Here is what I got for 18 crystals of space group Imma. The table lists their lattice parameter a and maximum atomic spin moment, all calculated with PBE+U in VASP.

\begin{tabular}{lrr}
\hline
crystal & a (Å) & max. spin moment of an atom (μB) \\
\hline
VZnAg2F7 & 7.48 & 1.90 \\
Na2VNiO4 & 6.17 & 1.76 \\
CsFeHgF6 & 7.82 & 4.41 \\
CsMnAlF6 & 7.26 & 4.68 \\
AlCoAg2F7 & 7.34 & 2.80 \\
Li2FeCoF7 & 7.38 & 4.42 \\
RbCdCoF6 & 7.58 & 3.24 \\
CsBeNiF6 & 6.58 & 2.30 \\
Ba2MnAlO5 & 5.68 & 4.03 \\
V2SeO4F2 & 8.02 & 1.90 \\
VMnO4 & 5.85 & 3.82 \\
KFeNiF5 & 6.32 & 3.78 \\
RbNiPdF5 & 6.33 & 1.83 \\
CsAlCoF6 & 7.17 & 2.81 \\
NaMnZn2F7 & 7.25 & 4.70 \\
CsVTeO6 & 7.12 & 0.00 \\
Y2FeSbO7 & 7.24 & 4.30 \\
MgMnSnO4 & 6.20 & 4.60 \\
\hline
\end{tabular}

The lattice parameter a ranges from 5.68 Å for Ba2MnAlO5 up to 8.02 Å for V2SeO4F2. For these entries the maximum atomic spin moment and the lattice parameter a look unrelated, at least without a clear trend one way or the other.